## Sheets that contain selenium, band gap, mean nearest-neighbour distance, layer spacing and energy above the bulk

Below are 11 sheets that contain selenium with their band gap, mean nearest-neighbour distance, layer spacing and energy above the bulk. I computed every value in VASP at the r2SCAN+rVV10 level.

| crystal | form | band gap (eV) | mean nearest-neighbour distance (Å) | layer spacing (Å) | energy above the bulk (J/m²) |
|---|---|---|---|---|---|
| Sn2SeS3 | 3 layers | 1.202 | 2.5920 | 6.0640 | 0.28 |
| HfSeS | 2 layers | 1.093 | 2.5810 | 6.0712 | 0.31 |
| MoSe2 | 4 layers | 1.084 | 2.5299 | 6.5428 | 0.37 |
| SnSeS | 2 layers | 1.107 | 2.6258 | 6.1320 | 0.28 |
| GeSnTeSe | 3 layers | 0.505 | 2.6683 | 5.7764 | 0.46 |
| GeSb2Se4 | 2 layers | 0.000 | 2.7656 | 13.2955 | 0.37 |
| Sb4Te3Se3 | 2 layers | 0.326 | 2.8670 | 10.1718 | 0.31 |
| NbWSe2S2 | 2 layers | 0.000 | 2.4584 | 6.2886 | 0.41 |
| ReMoSe4 | 2 layers | 0.000 | 2.5072 | 6.5709 | 0.40 |
| Ge4TeSe3 | 2 layers | 1.199 | 2.5607 | 5.5071 | 0.46 |
| Sn2SeS | 4 layers | 0.808 | 2.6606 | 5.6910 | 0.50 |

Although MoSe2 (6.5428 Å) and ReMoSe4 (6.5709 Å) are close in layer spacing, their band gap differs clearly, with 1.084 eV for MoSe2 against 0.000 eV for ReMoSe4. I see a tendency for crystals with a larger layer spacing to have a smaller band gap, with some exceptions. SnSeS has a larger layer spacing than GeSnTeSe (6.1320 Å against 5.7764 Å), yet its band gap is larger (1.107 eV against 0.505 eV). Sn2SeS3 and Sn2SeS also go against the tendency. Sn2SeS3 has the larger layer spacing (6.0640 Å against 5.6910 Å), yet its band gap of 1.202 eV is larger than that of Sn2SeS, which is 0.808 eV.